**A survey of density, formation energy, mean nearest-neighbour distance and density of states near the Fermi level in crystals of two elements**

For 7 crystals of two elements we collect here the density, formation energy, mean nearest-neighbour distance and density of states near the Fermi level, obtained from calculations with PBE in GPAW.

| crystal | structure | density (g/cm³) | formation energy (eV/atom) | mean nearest-neighbour distance (Å) | DOS within 0.2 eV of the Fermi level (states/eV per atom) |
|---|---|---|---|---|---|
| Li5Sn2 | R-3m | 3.552 | -0.4033 | 2.790 | 0.17 |
| AlCu | Pmmn | 5.457 | -0.1553 | 2.539 | 0.25 |
| CuSe | NiAs type | 6.840 | -0.0595 | 2.603 | 0.64 |
| AgAs2 | I4/mcm | 7.126 | 0.2734 | 2.552 | 0.38 |
| LaRu2 | cubic Laves | 9.874 | -0.0821 | 2.884 | 1.33 |
| AgMo3 | Pm-3n | 10.279 | 0.3803 | 2.593 | 0.75 |
| Rh3Mo | P6_3/mmc | 11.707 | -0.2518 | 2.702 | 0.85 |

There is a general tendency for the density of states near the Fermi level to be higher where the density is higher. One exception is AgAs2: its density of 7.126 g/cm³ is higher than that of CuSe (6.840 g/cm³), but its density of states near the Fermi level, 0.38 states/eV per atom, is lower than the 0.64 states/eV per atom of CuSe.